**Computed net spin moment per atom and mean nearest-neighbour distance of sheets that contain chlorine**

Listed here are 8 sheets that contain chlorine together with their net spin moment per atom and mean nearest-neighbour distance, each obtained from an LDA calculation in VASP.

| crystal | net moment per atom (μB) | mean nearest-neighbour distance (Å) |
|---|---|---|
| FeCl2 | 1.3 | 2.394 |
| CoCl2 | 1.0 | 2.352 |
| CrClO | 1.0 | 2.056 |
| CrCl3 | 0.8 | 2.296 |
| NiCl2 | 0.7 | 2.324 |
| TiCrCl6 | 0.5 | 2.326 |
| NiSnCl2O2 | 0.3 | 2.149 |
| ZrVP2Cl2 | 0.1 | 2.401 |

The mean nearest-neighbour distance and the net spin moment per atom show no clear relation in this table.